This report covers 16 crystals of space group P4/mmm. For each of them I calculated the transverse speed of sound, mean nearest-neighbour distance and Young's modulus with PET-MAD-S 1.6 in UPET, and the table gives the values.

```
crystal       transverse speed of sound (km/s)  mean nearest-neighbour distance (Å)  Young's modulus (GPa)
TiNbCN                                   4.973                                2.185                 402.47
ZrVCN                                    4.857                                2.171                 376.88
Al2CoRu                                  4.311                                2.526                 327.55
HfTiCN                                   4.221                                2.216                 415.46
NbMo5                                    3.021                                2.740                 228.63
TiAl2W                                   3.001                                2.773                 178.09
Ge2SeS                                   2.652                                2.767                  88.03
LaYSb2                                   2.282                                3.194                  79.00
NaSc2AgTe3Se                             2.270                                2.919                  73.96
NaAgCl2                                  1.846                                2.794                  35.34
NaAgICl                                  1.646                                2.938                  32.74
La2MgZn                                  1.641                                3.348                  37.59
ThY                                      1.639                                3.524                  54.62
AuPd                                     1.566                                2.822                 104.43
TaNb                                     1.310                                2.869                  60.74
Te                                       1.166                                3.187                  25.07
```

The mean nearest-neighbour distance ranges from 2.171 Å for ZrVCN to 3.524 Å for ThY. I see a general tendency for a higher Young's modulus to go with a smaller mean nearest-neighbour distance.

The trend does not hold for LaYSb2 and NaAgCl2. Although the Young's modulus of LaYSb2 is higher (79.00 GPa compared with 35.34 GPa), its mean nearest-neighbour distance of 3.194 Å is larger than the 2.794 Å of NaAgCl2. I also found ThY and NaAgICl to go against the trend. The Young's modulus of ThY is higher, at 54.62 GPa compared with 32.74 GPa for NaAgICl, but its mean nearest-neighbour distance is larger, at 3.524 Å against 2.938 Å.